## Computed elastic constant C11, elastic constant C44, elastic constant C33 and density for crystals that contain scandium

For 7 crystals that contain scandium, the elastic constant C11, elastic constant C44, elastic constant C33 and density were calculated with MACE-MPA-0, using MACE, and are collected in the table.

```json
[
  {"crystal": "Lu2YSc3O9 (P3m1)", "C11 (GPa)": 259.36, "C44 (GPa)": 87.78, "C33 (GPa)": 193, "density (g/cm³)": 6.5},
  {"crystal": "ScAl2BiO6 (P4/mmm)", "C11 (GPa)": 309.65, "C44 (GPa)": 108.43, "C33 (GPa)": 327, "density (g/cm³)": 6.5},
  {"crystal": "La2ScInO6 (P4/mmm)", "C11 (GPa)": 259.68, "C44 (GPa)": 55.03, "C33 (GPa)": 296, "density (g/cm³)": 6.3},
  {"crystal": "YSc2Al2Sb5 (R3m)", "C11 (GPa)": 85.69, "C44 (GPa)": 35.29, "C33 (GPa)": 99, "density (g/cm³)": 5.4},
  {"crystal": "Sc2AlInN4 (P-4m2)", "C11 (GPa)": 246.23, "C44 (GPa)": 56.69, "C33 (GPa)": 136, "density (g/cm³)": 4.3},
  {"crystal": "RbScCdN2 (P-4m2)", "C11 (GPa)": 95.41, "C44 (GPa)": 2.43, "C33 (GPa)": 61, "density (g/cm³)": 4.1},
  {"crystal": "Sc2AlGa3P5N (P31m)", "C11 (GPa)": 82.72, "C44 (GPa)": 21.18, "C33 (GPa)": 80, "density (g/cm³)": 3.3}
]
```

Crystals with a higher elastic constant C33 mostly have a higher density as well. Not all crystals follow this pattern. For La2ScInO6, the elastic constant C33 is 296 GPa and thus higher than the 193 GPa of Lu2YSc3O9, while the density of La2ScInO6 (6.3 g/cm³) is lower than that of Lu2YSc3O9 (6.5 g/cm³). The mean density is 3.9 g/cm³ for the 3 crystals that contain nitrogen and 6.2 g/cm³ for all others.